Computed values of maximum atomic spin moment, density and lattice parameter c for crystals of space group Cmmm that contain fluorine

Quantum ESPRESSO calculations at the PBE level were carried out for 10 crystals of space group Cmmm that contain fluorine, and the resulting maximum atomic spin moment, density and lattice parameter c are tabulated below.

```
crystal  max. spin moment of an atom (μB)  density (g/cm³)  c (Å)
LiFeF4                              3.889             3.34   3.08
LiNiF4                              0.769             3.64   3.01
FeCoF4                              3.468             4.31   3.23
MgNiF4                              1.679             3.83   3.11
FeSnF4                              3.374             4.36   3.54
NiCuF4                              1.620             4.69   3.12
VBiN2F2                             0.859             6.33   3.36
FeNiF4                              3.465             4.38   3.21
MnFeF4                              4.140             3.99   3.34
CrCuF4                              2.548             4.14   3.10
```

Where the density is higher, the lattice parameter c is, as a rule, larger too. An exception is formed by NiCuF4 and MnFeF4: the density of NiCuF4 (4.69 g/cm³) is higher than that of MnFeF4 (3.99 g/cm³), yet its lattice parameter c (3.12 Å) is smaller than that of MnFeF4 (3.34 Å). The largest lattice parameter c in the table is found for FeSnF4 (3.54 Å), the smallest for LiNiF4 (3.01 Å). For the 4 crystals that contain nickel, the lattice parameter c averages 3.11 Å, whereas the remaining crystals average 3.27 Å.